# Table of mean nearest-neighbour distance, band gap and density for crystals of space group P2/m that contain oxygen

The mean nearest-neighbour distance, band gap and density in this table belong to 19 crystals of space group P2/m that contain oxygen and result from calculations with r2SCAN in VASP 6.6.1. Note the difference in origin: the calculations give the other values, while the formula gives the mean atomic mass.

| crystal | mean nearest-neighbour distance (Å) | band gap (eV) | density (g/cm³) | mean atomic mass (u) |
|---|---|---|---|---|
| Bi4S3O3 | 2.50 | 0.787 | 7.8 | 98 |
| Hf3SnO8 | 2.07 | 3.826 | 8.8 | 65 |
| Hf3NbO8 | 2.06 | 0.000 | 8.5 | 63 |
| PtSnO4 | 2.02 | 0.373 | 9.0 | 63 |
| BaSrHfSnO6 | 2.21 | 4.229 | 7.4 | 62 |
| Hf3GeO8 | 1.99 | 3.183 | 8.7 | 61 |
| HfTiW2O8 | 1.99 | 0.000 | 8.8 | 60 |
| GaInAg2O4 | 2.05 | 0.765 | 7.2 | 58 |
| GaCd4CuO6 | 2.12 | 0.000 | 7.7 | 57 |
| LaYCu2O4 | 1.94 | 2.617 | 5.2 | 52 |
| AlIn3Cu4O8 | 1.91 | 0.889 | 6.1 | 47 |
| Ca4SnPbO8 | 2.19 | 2.467 | 5.4 | 44 |
| MgZn4CdO6 | 2.14 | 1.275 | 6.6 | 41 |
| HfSiGe2O8 | 1.87 | 2.548 | 6.9 | 40 |
| SiGe2SnO8 | 1.86 | 2.563 | 6.0 | 35 |
| Ti3NbO8 | 1.97 | 0.000 | 4.7 | 30 |
| Mg6ZnCdO8 | 2.11 | 3.437 | 4.8 | 28 |
| Si3GeO8 | 1.79 | 4.811 | 4.8 | 24 |
| TiSi3O8 | 1.80 | 1.585 | 4.3 | 22 |

You can see a tendency for the mean atomic mass to be higher where the density is higher. HfSiGe2O8 does not fit this tendency: its density is higher than that of LaYCu2O4 (6.9 g/cm³ against 5.2 g/cm³), yet its mean atomic mass is lower, 40 u against 52 u.

The larger volume per atom of LaYCu2O4 explains why it is less dense than HfSiGe2O8 despite its heavier atoms. Each atom of LaYCu2O4 occupies 16.68 Å³, compared with 9.69 Å³ in HfSiGe2O8. Compare HfTiW2O8 and Bi4S3O3 as well. Of the two, HfTiW2O8 shows the higher density, 8.8 g/cm³ against 7.8 g/cm³, and still its mean atomic mass of 60 u is lower than the 98 u of Bi4S3O3. Bi4S3O3 has the heavier atoms but a lower density than HfTiW2O8. The reason is the volume per atom, which is 20.80 Å³ for Bi4S3O3 and 11.40 Å³ for HfTiW2O8.